## Computed Debye temperature and maximum zone-centre phonon frequency without LO shift across crystals of space group P-3m1 that contain nitrogen

For this exercise we computed the Debye temperature and maximum zone-centre phonon frequency without LO shift of 10 crystals of space group P-3m1 that contain nitrogen with PBEsol, using the unnamed plane-wave code, and collected the results in the following table.

| crystal | elastic Debye temperature (K) | max. phonon at Γ, no LO shift (cm⁻¹) |
|---|---|---|
| ScInN2 | 459.04 | 558.25 |
| Zr4Al2CN | 535.50 | 587.18 |
| Zr2WN3 | 538.13 | 546.37 |
| Nb4Al2CN | 538.23 | 659.81 |
| Nb4Si2CN | 539.79 | 620.14 |
| Hf2TiCN2 | 604.66 | 642.91 |
| Zr2HfCN2 | 625.88 | 596.49 |
| VWN2 | 716.87 | 637.37 |
| Fe2N3 | 769.65 | 1391.91 |
| ZrSi2N3 | 848.25 | 697.26 |

The Debye temperature is highest for ZrSi2N3, at 848.25 K, and lowest for ScInN2, at 459.04 K. On the whole, the maximum zone-centre phonon frequency without LO shift rises along with the Debye temperature: where the Debye temperature is higher, the maximum zone-centre phonon frequency without LO shift is usually higher too. Contrary to this tendency, Zr2HfCN2 has a higher Debye temperature than Nb4Al2CN (625.88 K against 538.23 K), while its maximum zone-centre phonon frequency without LO shift is lower (596.49 cm⁻¹ against 659.81 cm⁻¹).